Table of volume per atom, formation energy and density of states near the Fermi level for crystals of space group P4/mmm

Below you'll find 16 crystals of space group P4/mmm with their volume per atom, formation energy and density of states near the Fermi level. These are calculated values. The method was r2SCAN-L, run in VASP.

| crystal | volume per atom (Å³) | formation energy (eV/atom) | DOS within 0.2 eV of the Fermi level (states/eV per atom) |
|---|---|---|---|
| TiTa2Mo3 | 16.53 | -0.122 | 1.18 |
| FeCu | 11.85 | 0.149 | 0.76 |
| Al3Cu2Rh | 13.15 | -0.480 | 0.35 |
| Ta2NbMo3 | 16.81 | -0.170 | 0.68 |
| Ti3AlCu2 | 14.78 | -0.177 | 1.06 |
| VGa | 13.80 | -0.198 | 0.73 |
| Ru4SiGe | 15.33 | 0.075 | 1.32 |
| Sc3AlCu2 | 17.75 | -0.345 | 0.63 |
| SrCuO2 | 13.31 | -1.898 | 0.19 |
| Pd4SiGe | 16.25 | -0.461 | 0.35 |
| FeNi | 11.18 | -0.073 | 0.60 |
| Pt4SiGe | 16.43 | -0.503 | 0.27 |
| Al3RhIr2 | 13.48 | -1.010 | 0.24 |
| SrLiO2 | 13.21 | -2.039 | 0.88 |
| Al3Ni2Rh | 12.35 | -0.786 | 0.39 |
| PtRu | 14.68 | 0.083 | 1.47 |

Crystals with a higher formation energy mostly have a higher density of states near the Fermi level as well. It is a tendency, not a strict rule. Pd4SiGe and SrLiO2 go against this. Pd4SiGe has the higher formation energy, -0.461 eV/atom against -2.039 eV/atom. Yet its density of states near the Fermi level is lower, 0.35 states/eV per atom against 0.88 states/eV per atom.